## Calculated volumes per atom of crystals that contain technetium

We calculated the volumes per atom of 6 crystals that contain technetium with PBE, using Quantum ESPRESSO 7.5. The values are collected below. The column for mean atomic mass is taken from the formula of each crystal rather than calculated.

<table>
<tr><th>crystal</th><th>structure</th><th>mean atomic mass (u)</th><th>volume per atom (Å³)</th></tr>
<tr><td>Tc2N</td><td>P6_3/mmc</td><td>69.34</td><td>11.26</td></tr>
<tr><td>TcN</td><td>rock salt</td><td>55.50</td><td>9.95</td></tr>
<tr><td>TcN</td><td>Pm-3m</td><td>55.50</td><td>10.94</td></tr>
<tr><td>NiTc</td><td>P4/mmm</td><td>77.85</td><td>12.60</td></tr>
<tr><td>TcN</td><td>zinc blende</td><td>55.50</td><td>11.93</td></tr>
<tr><td>TcN</td><td>NiAs type</td><td>55.50</td><td>9.68</td></tr>
</table>

- There is a general tendency for the mean atomic mass to be higher in crystals where the volume per atom is larger.
- An exception appears with TcN (zinc blende), whose volume per atom of 11.93 Å³ exceeds that of Tc2N (11.26 Å³). Its mean atomic mass, 55.50 u, is nevertheless lower than that of Tc2N, 69.34 u.
- At the two ends of the volume per atom range are NiTc, with 12.60 Å³, and TcN (NiAs type), with 9.68 Å³.